Table of volume per atom and formation energy for crystals that contain silicon

We calculate the volume per atom and formation energy of 6 crystals that contain silicon. We use r2SCAN and run the calculations in VASP 6.6.1. The table below shows the results. No calculation gives the mean atomic mass. We take it from the formula.

```
crystal,mean atomic mass (u),volume per atom (Å³),formation energy (eV/atom)
ZrHf2SiO8 (P-42m),50,10.4,-3.6338
Si3CO8 (P3m1),19,15.0,-2.3752
V5CrSi2 (P-4m2),45,12.5,-0.4656
TiPdSiGe (Pmn2_1),64,15.2,-0.4091
Ti2Mo2Si5Ge3 (Amm2),54,14.3,-0.2889
Si5Sn3 (Cm),62,25.1,0.2253
```

- The volume per atom ranges from 10.4 Å³ for ZrHf2SiO8 to 25.1 Å³ for Si5Sn3.
- The table shows a trend. The formation energy is usually higher in crystals whose volume per atom is larger.
- An exception is Si3CO8 against V5CrSi2. Its volume per atom is larger (15.0 Å³ against 12.5 Å³), yet its formation energy is lower (-2.3752 eV/atom against -0.4656 eV/atom).
- Compare Si3CO8 with TiPdSiGe. The volume per atom is almost equal (15.0 Å³ and 15.2 Å³). The formation energy is not (-2.3752 eV/atom and -0.4091 eV/atom).